Calculations with PBE in VASP give the formation energy and volume per atom for the 9 crystals that contain selenium in the table below. The mean atomic mass column is read off the formula of each crystal and was not calculated.

```
crystal,structure,mean atomic mass (u),formation energy (eV/atom),volume per atom (Å³)
RbNaSe,half-Heusler,62,-0.97,36.67
InSbTe2Se,Imm2,114,-0.11,29.91
Zn2CdHgTe2Se2,Cmm2,107,-0.44,29.75
Zn4Hg4Te4Se3S,Pm,115,-0.33,29.52
Hf3TiSe8,P-4m2,101,-0.94,23.34
Hg2SeS,R-3m,128,0.01,23.05
LiAsSe2,Cc,60,-0.56,22.65
InAgSeO,I2_12_12_1,79,-0.60,21.73
DyCrSe3,Pnma,90,-1.44,21.45
```

There is a tendency for the mean atomic mass and the formation energy to rise together: crystals with a higher mean atomic mass usually have a higher formation energy. DyCrSe3 and LiAsSe2 go against the tendency. Although the mean atomic mass of DyCrSe3 is higher (90 u versus 60 u), its formation energy is lower than that of LiAsSe2 (-1.44 eV/atom versus -0.56 eV/atom). Of the crystals in the table, 3 contain mercury. Their mean formation energy is -0.25 eV/atom, while that of the others is -0.77 eV/atom.

The volumes here come from PBE, which usually makes them slightly larger than measured. The densities are then slightly too low.